Calculated density of states near the Fermi level and Fermi velocity for crystals that contain niobium

Using FLEUR with PBEsol+SOC, we obtained the density of states near the Fermi level and Fermi velocity of 10 crystals that contain niobium, listed in the table below. Before these calculations, all structures were relaxed with a different method, PBEsol. No calculation was needed for the mean atomic mass, which follows from the formula.

```
crystal,structure,mean atomic mass (u),DOS within 0.2 eV of the Fermi level (states/eV per atom),mean Fermi velocity (×10⁵ m/s)
NbIr,Pmma,143,0.95,4.04
NbPd3,I4/mmm,103,0.47,4.57
NbAg,Cmmm,100,0.75,5.44
TaNbP2,P-6m2,84,0.18,3.16
NbAs,WC type,84,0.20,3.20
TaNbC2,P-6m2,74,0.80,3.48
NbNi3,I4/mmm,67,0.42,4.02
NbP,WC type,62,0.29,3.00
NbC,WC type,52,0.81,3.69
NbAl3,I4/mmm,43,0.16,2.86
```

The density of states near the Fermi level is highest for NbIr at 0.95 states/eV per atom and lowest for NbAl3 at 0.16 states/eV per atom. Crystals with a higher Fermi velocity mostly have a higher density of states near the Fermi level as well. Compare NbPd3 and NbC: the Fermi velocity is 4.57 ×10⁵ m/s for NbPd3 and 3.69 ×10⁵ m/s for NbC, while the density of states near the Fermi level is 0.47 states/eV per atom and 0.81 states/eV per atom. Against the tendency, the density of states near the Fermi level of NbPd3 is lower. A further exception is NbAg: its Fermi velocity of 5.44 ×10⁵ m/s is higher than the 4.04 ×10⁵ m/s of NbIr, yet its density of states near the Fermi level (0.75 states/eV per atom) is lower than that of NbIr (0.95 states/eV per atom). For NbIr the Fermi velocity is 4.04 ×10⁵ m/s and the density of states near the Fermi level 0.95 states/eV per atom. For NbNi3 the values are 4.02 ×10⁵ m/s and 0.42 states/eV per atom, close in the first and clearly different in the second.